## Calculated shear modulus, mean nearest-neighbour distance and longitudinal speed of sound of crystals of space group Imm2

For 11 crystals of space group Imm2, we report the shear modulus, mean nearest-neighbour distance and longitudinal speed of sound as obtained from calculations with PET-MAD-S 1.6, run in UPET.

```
crystal,shear modulus (GPa),mean nearest-neighbour distance (Å),longitudinal speed of sound (km/s)
TiNb3N4,214.36,2.20,8.508
Zr2NbCN2,141.09,2.25,7.538
NbVP2,112.82,2.44,7.447
Zr2Hf2NbC3N2,160.42,2.28,6.819
Ga3AsP2,45.87,2.37,5.407
Sc8Te3Se5,40.21,2.75,4.980
Ga2InSbP2,34.21,2.45,4.661
Ga5Sb3P2,36.90,2.46,4.572
Ga2InSb3,25.57,2.68,3.778
In3Sb2As,21.43,2.71,3.658
Ba4LiAuPt2As4,30.07,2.84,3.566
```

Among the crystals listed, the largest mean nearest-neighbour distance belongs to Ba4LiAuPt2As4 (2.84 Å) and the smallest mean nearest-neighbour distance to TiNb3N4 (2.20 Å). Across the table, crystals with a higher longitudinal speed of sound tend to have a smaller mean nearest-neighbour distance, although the trend is not strict. Set against Ga5Sb3P2, Sc8Te3Se5 breaks the pattern: with 4.980 km/s its longitudinal speed of sound is higher than the 4.572 km/s of Ga5Sb3P2, but with 2.75 Å its mean nearest-neighbour distance is larger than the 2.46 Å of Ga5Sb3P2.

Whether every crystal in this set can be made is not something these calculations reveal, and some of the structures exist only on paper.